**Crystals that contain oxygen: band gaps**

Calculated data: band gaps of 11 crystals that contain oxygen. Method: LDA (VWN). Program: FLEUR. Geometries were not relaxed here. They were taken from a relaxation with r2SCAN+rVV10. The column for mean atomic mass is not computed. It is taken from the chemical formula.

| crystal | band gap (eV) | mean atomic mass (u) |
|---|---|---|
| CdSnO2 (P4mm) | 0.363 | 65.8 |
| PbO (P4/nmm) | 1.175 | 111.6 |
| PtTeO (P3m1) | 0.000 | 112.9 |
| SnO (Pmn2_1) | 1.362 | 67.4 |
| HfTeO (P3m1) | 0.000 | 107.4 |
| ZnCdPbO3 (P4mm) | 0.000 | 72.2 |
| Tl2O (R-3m) | 0.473 | 141.6 |
| CdPbO2 (P4/nmm) | 1.206 | 87.9 |
| IrTeO (P3m1) | 0.000 | 111.9 |
| MgCdO2 (P4/nmm) | 0.000 | 42.2 |
| CdGeO2 (P4mm) | 0.457 | 54.3 |

Mean band gap: 0.000 eV for the 3 crystals that contain tellurium, 0.630 eV for the rest. Sorting by band gap does not put the mean atomic mass in any clear order.